The table below gives the mean nearest-neighbour distance and surface energy for 10 films that contain titanium. All values were obtained from PET-OMAD-S calculations carried out in UPET.

<table>
<tr><th>crystal</th><th>crystal structure</th><th>film</th><th>mean nearest-neighbour distance (Å)</th><th>surface energy (J/m²)</th></tr>
<tr><td>Hf2TiN3(10-10)</td><td>P-3m1</td><td>8.2 Å</td><td>2.07</td><td>2.875</td></tr>
<tr><td>HfTiN2(010)</td><td>C2/m</td><td>13.9 Å</td><td>2.10</td><td>2.811</td></tr>
<tr><td>TiRh2W(110)</td><td>P4/mmm</td><td>9.8 Å</td><td>2.59</td><td>2.553</td></tr>
<tr><td>TiSi3C4(11-20)</td><td>P3m1</td><td>7.8 Å</td><td>1.85</td><td>2.311</td></tr>
<tr><td>Ti3AlN4(11-20)</td><td>P3m1</td><td>4.8 Å</td><td>1.88</td><td>1.801</td></tr>
<tr><td>TiTaSi3Ge(100)</td><td>C2</td><td>4.3 Å</td><td>2.55</td><td>1.744</td></tr>
<tr><td>TiVSi3Ge(100)</td><td>C2</td><td>4.2 Å</td><td>2.50</td><td>1.698</td></tr>
<tr><td>TiSiGe(010)</td><td>Fdd2</td><td>4.3 Å</td><td>2.48</td><td>1.697</td></tr>
<tr><td>TiGe2(010)</td><td>Fddd</td><td>8.7 Å</td><td>2.58</td><td>1.570</td></tr>
<tr><td>HfTiO4(100)</td><td>Pmma</td><td>5.9 Å</td><td>1.90</td><td>0.933</td></tr>
</table>

The surface energy does not follow the mean nearest-neighbour distance in any clear way across the table. The mean nearest-neighbour distance ranges from 1.85 Å for TiSi3C4(11-20) to 2.59 Å for TiRh2W(110).